## Table: volume per atom and density for crystals of space group P-31m

Here are the calculated volume per atom and density for 12 crystals of space group P-31m, obtained with PBE in VASP 6.6.1. Unlike the other columns, the mean atomic mass follows directly from the formula.

| crystal | volume per atom (Å³) | density (g/cm³) | mean atomic mass (u) |
|---|---|---|---|
| Ga3Se | 22.3 | 5.4 | 72 |
| Hf6F | 20.1 | 12.9 | 156 |
| PdPt2Se6 | 21.5 | 8.3 | 108 |
| MnB6 | 8.4 | 3.4 | 17 |
| ZrBr3 | 32.2 | 4.3 | 83 |
| NiH3 | 7.8 | 3.3 | 15 |
| ZrHf2S6 | 25.1 | 4.7 | 71 |
| Zr2HfS6 | 25.2 | 4.0 | 61 |
| LiMg3Cl6 | 24.0 | 2.0 | 29 |
| V2MoS6 | 20.2 | 3.6 | 43 |
| GeSn6 | 28.6 | 6.5 | 112 |
| YC12 | 8.9 | 3.3 | 18 |

On the whole, the mean atomic mass is higher where the density is higher. Compare MnB6 with LiMg3Cl6: density 3.4 g/cm³ against 2.0 g/cm³, mean atomic mass 17 u against 29 u. The density of MnB6 is higher, and still its mean atomic mass is lower. The volume per atom is 24.0 Å³ for LiMg3Cl6 and 8.4 Å³ for MnB6. That difference explains why LiMg3Cl6 is the less dense crystal despite its heavier atoms, since density is mean atomic mass divided by volume per atom. Split the table by whether the crystals contain hafnium: the 3 that do average 7.2 g/cm³ in density, the others 4.5 g/cm³. The density is highest for Hf6F (12.9 g/cm³) and lowest for LiMg3Cl6 (2.0 g/cm³). Volumes from PBE are usually slightly larger than measured ones, which makes the densities slightly too low.